## Films that contain silicon: mean nearest-neighbour distance and surface energy

For 15 films that contain silicon the calculated mean nearest-neighbour distance and surface energy are given below. The calculations used MACE-MPA-0 and were run in MACE 0.3.16.

| crystal | crystal structure | film | mean nearest-neighbour distance (Å) | surface energy (J/m²) |
|---|---|---|---|---|
| VNiSi(110) | half-Heusler | 7.7 Å | 2.329 | 1.946 |
| NiRuSi2(001) | P2_1 | 13.7 Å | 2.367 | 1.601 |
| Co2SiGe(001) | P2_1 | 17.8 Å | 2.311 | 1.729 |
| NaAlSi(100) | P4/nmm | 6.1 Å | 2.707 | 0.669 |
| LaFeSi(100) | P4/nmm | 6.1 Å | 2.458 | 1.091 |
| VW2Si6(010) | C2/m | 4.5 Å | 2.513 | 1.818 |
| Si3C(11-20) | P3m1 | 10.1 Å | 2.004 | 0.790 |
| VCoSi(100) | Pnma | 11.8 Å | 2.327 | 2.941 |
| ScNbSiGe(010) | Pmc2_1 | 15.5 Å | 2.581 | 1.799 |
| NbIrSi(100) | Pnma | 6.4 Å | 2.473 | 2.934 |
| TiSiC2(10-10) | P6_3mc | 8.4 Å | 1.886 | 1.912 |
| WSiGe(110) | I4mm | 11.5 Å | 2.580 | 1.497 |
| SiO2(100) | Pna2_1 | 5.1 Å | 1.632 | 0.686 |
| LaFePtSi2(100) | I-4m2 | 6.1 Å | 2.479 | 1.416 |
| CaHfSi2(010) | Amm2 | 10.0 Å | 2.637 | 1.371 |

The largest mean nearest-neighbour distance in the table belongs to NaAlSi(100) (2.707 Å), the smallest to SiO2(100) (1.632 Å). There is no clear link between mean nearest-neighbour distance and surface energy in this set. The mean nearest-neighbour distance hardly separates VW2Si6(010) (2.513 Å) from NbIrSi(100) (2.473 Å), while the surface energy does: 1.818 J/m² compared with 2.934 J/m².